Overview of electron affinity, ionisation energy and band gap in films that contain oxygen

The table below lists the electron affinity, ionisation energy and band gap of 10 films that contain oxygen, all calculated with LDA in SIESTA. Before these calculations, the crystal structures had been relaxed with r2SCAN.

```
crystal         crystal structure    film  electron affinity (eV)  ionisation energy (eV)  band gap (eV)
Zn2SiO4(010)                 Pbam   9.4 Å                    3.47                     5.8          2.308
Al2O3(11-20)                  R3m   4.5 Å                    3.89                     6.7          2.838
SrBi2O6(11-20)              P-31m  11.1 Å                    6.28                     7.0          0.687
YAuO2(10-10)             P6_3/mmc   6.1 Å                    2.90                     5.8          2.887
YNbO4(001)                   P2/c  10.5 Å                    3.83                     7.3          3.423
KTcO4(001)                 I4_1/a   9.4 Å                    4.30                     7.7          3.412
TiO2(001)                  rutile   5.9 Å                    4.24                     6.9          2.622
Ag2SO4(010)                  Fddd   5.7 Å                    5.13                     6.5          1.392
ZrO2(101)                P4_2/nmc  11.8 Å                    3.43                     6.9          3.490
In2O3(001)                   C2/m  19.8 Å                    6.13                     6.7          0.612
```

The largest band gap in this set belongs to ZrO2(101) (3.490 eV). The smallest belongs to In2O3(001) (0.612 eV). There is a general trend in the table for the band gap to be smaller where the electron affinity is larger. One exception is KTcO4(001). Its electron affinity is larger than that of Zn2SiO4(010) (4.30 eV against 3.47 eV), yet its band gap is larger (3.412 eV against 2.308 eV).